Calculated density, mean nearest-neighbour distance and minimum optical phonon frequency of crystals of space group P4/mmm

The following table contains density, mean nearest-neighbour distance and minimum optical phonon frequency for 12 crystals of space group P4/mmm. The values were calculated with SevenNet at the SevenNet-l3i5 level. The mean atomic mass is not a result of the calculations but follows directly from the formula.

| crystal | density (g/cm³) | mean atomic mass (u) | mean nearest-neighbour distance (Å) | min. optical phonon at Γ (cm⁻¹) |
|---|---|---|---|---|
| CsLaP2O7 | 5.4 | 41 | 1.9121 | −335 |
| Ca2ZrHfO6 | 5.2 | 45 | 2.2297 | −216 |
| ScTaSn2O6 | 6.8 | 56 | 2.1494 | −188 |
| CaRuTeO2 | 5.5 | 60 | 2.3401 | −180 |
| SrCaHf2O6 | 6.9 | 58 | 2.2310 | −179 |
| Sr2NbPbO6 | 6.2 | 57 | 2.2403 | −155 |
| Eu2TeS | 6.2 | 116 | 3.1349 | 27 |
| Sr2SbF | 4.4 | 79 | 2.8079 | 56 |
| Fe2Ni5Pt | 10.6 | 75 | 2.5082 | 88 |
| AgAu | 14.0 | 152 | 2.9290 | 92 |
| NaCuF2 | 4.3 | 31 | 2.2820 | 93 |
| FePd | 9.7 | 81 | 2.6915 | 128 |

- The minimum optical phonon frequency ranges from −335 cm⁻¹ for CsLaP2O7 to 128 cm⁻¹ for FePd.
- The mean nearest-neighbour distance is mostly larger where the minimum optical phonon frequency is higher.
- Against this trend, the mean nearest-neighbour distance of NaCuF2 (2.2820 Å) is smaller than that of Eu2TeS (3.1349 Å), even though the minimum optical phonon frequency of NaCuF2 (93 cm⁻¹) is higher than that of Eu2TeS (27 cm⁻¹).
- The mean minimum optical phonon frequency amounts to −209 cm⁻¹ among the 6 crystals that contain oxygen and to 81 cm⁻¹ among the rest.
- Although AgAu and NaCuF2 have almost equal minimum optical phonon frequencies, 92 cm⁻¹ and 93 cm⁻¹, their mean nearest-neighbour distances are clearly different, at 2.9290 Å and 2.2820 Å.

A negative entry in the phonon table stands for an imaginary frequency. The presence of an imaginary frequency shows that the structure is not stable in this form.